Computed formation energy, effective electron mass, minimum direct gap and volume per atom of crystals that contain calcium

Below are formation energy, effective electron mass, minimum direct gap and volume per atom of 9 crystals that contain calcium, calculated with PBE using the unnamed plane-wave code.

| crystal | structure | formation energy (eV/atom) | electron mass (mₑ) | minimum direct gap (eV) | volume per atom (Å³) |
|---|---|---|---|---|---|
| RbCa2AsSe | I-4m2 | −1.0495 | 0.3 | 0.8 | 41.14 |
| CaMgGe | half-Heusler | −0.4978 | 0.3 | 1.2 | 26.12 |
| Ca3Mg3N4 | P2/m | −0.6608 | 0.1 | 0.4 | 16.16 |
| NaCa2Nb3O10 | P4/mmm | −2.7028 | 0.5 | 2.1 | 14.43 |
| Ca2Sc2O5 | Ima2 | −3.2106 | 0.6 | 3.7 | 13.87 |
| BaCaHfTiO6 | F-43m | −3.1522 | 0.7 | 2.5 | 13.35 |
| Ca2ZrHfO6 | I4/m | −3.2537 | 0.9 | 3.9 | 13.34 |
| Ca2ZrSnO6 | I4/m | −2.7050 | 0.5 | 4.1 | 13.20 |
| CaBe3O4 | I-42m | −2.5013 | 0.5 | 5.0 | 8.93 |

The largest volume per atom in the table belongs to RbCa2AsSe, at 41.14 Å³, and the smallest to CaBe3O4, at 8.93 Å³. As a rule, the entries with a larger volume per atom are those with a smaller minimum direct gap. Compare RbCa2AsSe with Ca3Mg3N4. RbCa2AsSe has the larger volume per atom, 41.14 Å³ against 16.16 Å³, and still its minimum direct gap of 0.8 eV is larger than the 0.4 eV of Ca3Mg3N4.